### Results for point defects in crystals that contain antimony: substitution energy and density of states near the Fermi level

This page gives calculated substitution energy and density of states near the Fermi level for 12 point defects in crystals that contain antimony. The calculations were done in VASP 6.6.1 at the LDA level.

| crystal | crystal structure | defect | substitution energy (eV) | DOS within 0.4 eV of the Fermi level (states/eV per atom) |
|---|---|---|---|---|
| La2Sb | I4/mmm | As-doped, cell of 30 atoms | −0.216 | 1.124 |
| MnRu2Sb | Heusler | Co-doped, cell of 32 atoms | 0.431 | 0.682 |
| Nb3Sb | P4_2/mmc | Zr-doped, −2.4% biaxial strain in the (001) plane, cell of 32 atoms | 0.208 | 0.604 |
| La3Si3Sb | P-6m2 | Sn-doped, cell of 28 atoms | 0.094 | 0.525 |
| LaPd2Sb2 | P4/nmm | Sr-doped, cell of 30 atoms | 0.505 | 0.399 |
| SrAlAg2Sb | I4mm | Ba-doped, cell of 25 atoms | 0.070 | 0.297 |
| Ag3Sb | Pmm2 | Mg-doped, cell of 32 atoms | −0.695 | 0.263 |
| GaInSbAs | P3m1 | S-doped, cell of 36 atoms | −0.020 | 0.182 |
| Ga3Sb2As | P3m1 | Sn-doped, +3% biaxial strain in the (0001) plane, cell of 24 atoms | 0.622 | 0.148 |
| Al2InBSb4 | R3m | Si-doped, cell of 32 atoms | −1.416 | 0.116 |
| In2SbP | P3m1 | Si-doped, +0.5% biaxial strain in the (0001) plane, cell of 36 atoms | 0.720 | 0.113 |
| Ga3BSbP3 | Pmm2 | Si-doped, cell of 32 atoms | 0.376 | 0.084 |

The substitution energy and the density of states near the Fermi level show no obvious trend against each other in this set. The defect energies refer to neutral defects, with atoms taken from or given to the pure elements.